Below are 10 films with (11-20) faces with their surface energy, mean nearest-neighbour distance, minimum direct gap and ionisation energy. All values come from PBEsol calculations run in GPAW.

```json
[
  {"crystal": "CaCdF4(11-20)", "crystal structure": "R-3m", "film": "7.6 Å", "surface energy (J/m²)": 0.586, "mean nearest-neighbour distance (Å)": 2.260, "minimum direct gap (eV)": 4.212, "ionisation energy (eV)": 7.00},
  {"crystal": "Ca2TeSe(11-20)", "crystal structure": "R3m", "film": "7.1 Å", "surface energy (J/m²)": 0.409, "mean nearest-neighbour distance (Å)": 2.810, "minimum direct gap (eV)": 2.280, "ionisation energy (eV)": 4.93},
  {"crystal": "MgS2(11-20)", "crystal structure": "R-3m", "film": "3.9 Å", "surface energy (J/m²)": 0.530, "mean nearest-neighbour distance (Å)": 2.207, "minimum direct gap (eV)": 1.942, "ionisation energy (eV)": 5.63},
  {"crystal": "Ga3Sb2As(11-20)", "crystal structure": "P3m1", "film": "4.2 Å", "surface energy (J/m²)": 0.468, "mean nearest-neighbour distance (Å)": 2.515, "minimum direct gap (eV)": 1.376, "ionisation energy (eV)": 4.99},
  {"crystal": "Al2SbAs(11-20)", "crystal structure": "P3m1", "film": "10.4 Å", "surface energy (J/m²)": 0.569, "mean nearest-neighbour distance (Å)": 2.495, "minimum direct gap (eV)": 1.268, "ionisation energy (eV)": 5.06},
  {"crystal": "HgZnTe2(11-20)", "crystal structure": "R3m", "film": "8.9 Å", "surface energy (J/m²)": 0.217, "mean nearest-neighbour distance (Å)": 2.640, "minimum direct gap (eV)": 1.129, "ionisation energy (eV)": 5.10},
  {"crystal": "BeGeAs2(11-20)", "crystal structure": "P3m1", "film": "9.5 Å", "surface energy (J/m²)": 0.747, "mean nearest-neighbour distance (Å)": 2.269, "minimum direct gap (eV)": 0.720, "ionisation energy (eV)": 5.14},
  {"crystal": "HgSnN2(11-20)", "crystal structure": "P3m1", "film": "5.3 Å", "surface energy (J/m²)": 0.928, "mean nearest-neighbour distance (Å)": 2.044, "minimum direct gap (eV)": 0.561, "ionisation energy (eV)": 5.24},
  {"crystal": "B2SbAs(11-20)", "crystal structure": "R3m", "film": "8.9 Å", "surface energy (J/m²)": 1.391, "mean nearest-neighbour distance (Å)": 2.089, "minimum direct gap (eV)": 0.502, "ionisation energy (eV)": 4.91},
  {"crystal": "SnGeSiC(11-20)", "crystal structure": "P3m1", "film": "7.4 Å", "surface energy (J/m²)": 0.901, "mean nearest-neighbour distance (Å)": 2.050, "minimum direct gap (eV)": 0.267, "ionisation energy (eV)": 4.61}
]
```

There is a general tendency for the mean nearest-neighbour distance to be smaller in crystals where the surface energy is higher. BeGeAs2(11-20) goes against this tendency. Its surface energy is higher than that of MgS2(11-20) (0.747 J/m² against 0.530 J/m²), yet its mean nearest-neighbour distance is larger (2.269 Å against 2.207 Å). Of all entries, B2SbAs(11-20) reaches the highest surface energy with 1.391 J/m², while HgZnTe2(11-20) stays at 0.217 J/m², the lowest value listed.